For 14 crystals of four elements, the density, formation energy and volume per atom were calculated with SevenNet-l3i5, using SevenNet 0.13.0. The results are collected in the table that follows. The column for mean atomic mass stands apart from the others, since it is obtained from the formula alone.

| crystal | density (g/cm³) | mean atomic mass (u) | formation energy (eV/atom) | volume per atom (Å³) |
|---|---|---|---|---|
| Na2SrTa2Te7 (I4/mmm) | 5.514 | 115.7 | −0.470 | 34.85 |
| GaInSbP (R3m) | 4.961 | 84.3 | −0.111 | 28.22 |
| Al2In2As3P (Pmm2) | 4.359 | 67.4 | −0.382 | 25.68 |
| Ag2HgSnS4 (Ama2) | 5.374 | 82.9 | −0.237 | 25.62 |
| Mg2GeSe2O2 (Cm) | 3.501 | 44.5 | −1.411 | 21.08 |
| Mg2ZnCdO4 (C2/m) | 5.588 | 36.3 | −1.887 | 10.79 |
| YSc4Al2N7 (I4mm) | 4.388 | 30.1 | −1.554 | 11.37 |
| Al3GaIn4O12 (R3) | 6.166 | 40.1 | −2.088 | 10.80 |
| AlGa4InN6 (Cm) | 5.736 | 42.1 | −0.547 | 12.18 |
| TiCo2RuSi8 (P4/mmm) | 4.737 | 41.0 | −0.394 | 14.36 |
| ScTa2AlO8 (P2) | 6.968 | 46.8 | −3.034 | 11.16 |
| Cd4Hg2TeSe5 (P3m1) | 6.074 | 114.4 | −0.462 | 31.29 |
| Zr2SiGeO8 (P3) | 2.297 | 34.3 | −2.680 | 24.77 |
| Hf6CoNi3Si6 (Cm) | 10.016 | 92.2 | −0.888 | 15.28 |

Broadly speaking, volume per atom and mean atomic mass increase together in this table. One departure from the rule concerns Zr2SiGeO8 and ScTa2AlO8. Although Zr2SiGeO8 has the larger volume per atom (24.77 Å³, compared with 11.16 Å³), its mean atomic mass of 34.3 u is lower than the 46.8 u of ScTa2AlO8.